Using PBEsol in VASP, we calculated the distance to the site's neighbours, change in volume per atom and maximum atomic spin moment of 8 point defects in crystals that contain cobalt, which the table below summarizes.

```
crystal	crystal structure	defect	mean distance to neighbours (Å)	change in volume (%)	max. spin moment of an atom (μB)
CoSe	NiAs type	Sb-doped, cell of 36 atoms	2.6586	5.0	0.8
Co	hcp	6.25% Pt	2.5142	3.3	1.6
Co2Pd	CdI2 type	12.5% Ga, −1% biaxial strain in the (0001) plane	2.5584	0.8	1.7
Co2NiAg	P3m1	12.5% Cu	2.5221	0.5	1.7
Mg4CoO5	R-3m	6.67% N	2.0347	0.3	2.6
MnGaCo2	Heusler	Ge-doped, cell of 32 atoms	2.4196	0.1	2.7
MnCo4Ni3	P-4m2	6.25% Fe	2.4526	0.2	3.0
CoH4Cl2O2	C2/m	Fe-doped, cell of 36 atoms	2.0116	0.2	3.6
```

Of the crystals in the table, Fe-doped CoH4Cl2O2 has the largest maximum atomic spin moment (3.6 μB) and Sb-doped CoSe the smallest maximum atomic spin moment (0.8 μB). A larger maximum atomic spin moment is, in most cases, accompanied by a smaller change in volume per atom. The trend does not hold for Fe-doped CoH4Cl2O2 and Ge-doped MnGaCo2. Although the maximum atomic spin moment of Fe-doped CoH4Cl2O2 is larger (3.6 μB compared with 2.7 μB), its change in volume per atom is larger, at 0.2 % against 0.1 %.